**Net spin moment per atom and volume per atom across crystals that contain indium**

The table below lists the net spin moment per atom and volume per atom of 8 crystals that contain indium, all calculated with PBE in VASP.

| crystal | structure | net moment per atom (μB) | volume per atom (Å³) |
|---|---|---|---|
| In2Fe21B6 | Fm-3m | 1.5 | 10.7 |
| YMn4In2Ni5 | P4/mbm | 1.2 | 14.9 |
| CrInO3 | Pna2_1 | 0.6 | 10.9 |
| InFeO3 | cubic perovskite | 0.6 | 10.9 |
| MnIn4Cu | I422 | 0.4 | 20.7 |
| InCo2Sb | P-6m2 | 0.4 | 17.5 |
| AlIn2Co2 | Cmce | 0.3 | 16.0 |
| MnIn4 | Im-3m | 0.0 | 24.3 |

In this set, In2Fe21B6 has the largest net spin moment per atom, 1.5 μB, and MnIn4 the smallest, 0.0 μB. As a rough rule, crystals with a larger net spin moment per atom here tend to have a smaller volume per atom, though not in every case. Compare YMn4In2Ni5 with CrInO3. Although YMn4In2Ni5 has the larger net spin moment per atom, 1.2 μB against 0.6 μB, its volume per atom of 14.9 Å³ is larger than that of CrInO3, 10.9 Å³.